# Calculated substitution energy, change in volume per atom and distance to the site's neighbours for arsenic-doped crystals that contain phosphorus

For 12 arsenic-doped crystals that contain phosphorus, the table gives the substitution energy, change in volume per atom and distance to the site's neighbours as calculated in SevenNet at the SevenNet-l3i5 level.

| crystal | crystal structure | defect | substitution energy (eV) | change in volume (%) | mean distance to neighbours (Å) |
|---|---|---|---|---|---|
| TaWMoP3 | P3m1 | As-doped, cell of 24 atoms | 1.172 | 0.4 | 2.5552 |
| CsMn2P2 | I4/mmm | As-doped, cell of 25 atoms | 0.387 | 0.7 | 2.3915 |
| InP | wurtzite | As-doped, cell of 36 atoms | -0.109 | 0.7 | 2.6474 |
| AlP | zinc blende | As-doped, cell of 32 atoms | 0.279 | 0.7 | 2.4694 |
| BP | wurtzite | As-doped, cell of 36 atoms | 0.966 | 0.8 | 2.0617 |
| CuAg2PSe4 | I-4 | As-doped, cell of 40 atoms | 0.184 | 0.9 | 2.4190 |
| AlInSbP | R3m | As-doped, cell of 28 atoms | -0.026 | 1.0 | 2.6221 |
| BaMn2P2 | I4/mmm | As-doped, cell of 25 atoms | 0.597 | 1.0 | 2.3700 |
| ZrZnP | P-62m | As-doped, cell of 27 atoms | 0.400 | 1.3 | 2.8125 |
| BPO4 | I-4 | As-doped, cell of 30 atoms | 3.902 | 1.8 | 1.7127 |
| LiFeP | P4/nmm | As-doped, cell of 24 atoms | 0.720 | 1.8 | 2.3286 |
| GaInP2 | C2/m | As-doped, cell of 36 atoms | -0.910 | 7.3 | 2.9372 |

The distance to the site's neighbours and the substitution energy tend to move in opposite directions: a larger distance to the site's neighbours usually comes with a lower substitution energy. As-doped TaWMoP3 and As-doped CsMn2P2 run counter to this tendency. The distance to the site's neighbours of As-doped TaWMoP3 (2.5552 Å) exceeds that of As-doped CsMn2P2 (2.3915 Å), whereas the substitution energy of As-doped TaWMoP3 (1.172 eV) is higher than that of As-doped CsMn2P2 (0.387 eV). Of all entries, As-doped BPO4 has the highest substitution energy (3.902 eV) and As-doped GaInP2 the lowest substitution energy (-0.910 eV). Only neutral defects are considered. Their energies assume that atoms are exchanged with the pure elements.